The table lists the change in volume per atom and distance to the site's neighbours of 6 point defects in crystals that contain silver. All values were calculated with MACE-MPA-0+D3(BJ) in MACE.

| crystal | crystal structure | defect | change in volume (%) | mean distance to neighbours (Å) |
|---|---|---|---|---|
| Cs2AgBiBr6 | Fm-3m | Na-doped, cell of 40 atoms | 0.4 | 2.85 |
| CdCuAgSiTe4 | I-4 | Au-doped, cell of 40 atoms | −0.9 | 2.75 |
| Li4AgF5 | R-3m | Cd-doped, cell of 40 atoms | 0.3 | 2.44 |
| In3AgP2Se2 | P-4m2 | Cd-doped, cell of 32 atoms | −0.4 | 2.57 |
| ScAgP2S6 | P-31c | Hf-doped, cell of 40 atoms | 1.0 | 2.55 |
| Nb4Ag2O11 | R3c | N-doped, cell of 34 atoms | 0.1 | 2.05 |

The change in volume per atom is largest for Hf-doped ScAgP2S6 (1.0 %). It is smallest for Au-doped CdCuAgSiTe4 (−0.9 %). The distance to the site's neighbours and the change in volume per atom show no clear relation in this table. Cd-doped In3AgP2Se2 and Hf-doped ScAgP2S6 have nearly the same distance to the site's neighbours: 2.57 Å and 2.55 Å. Their change in volume per atom differs clearly: −0.4 % against 1.0 %.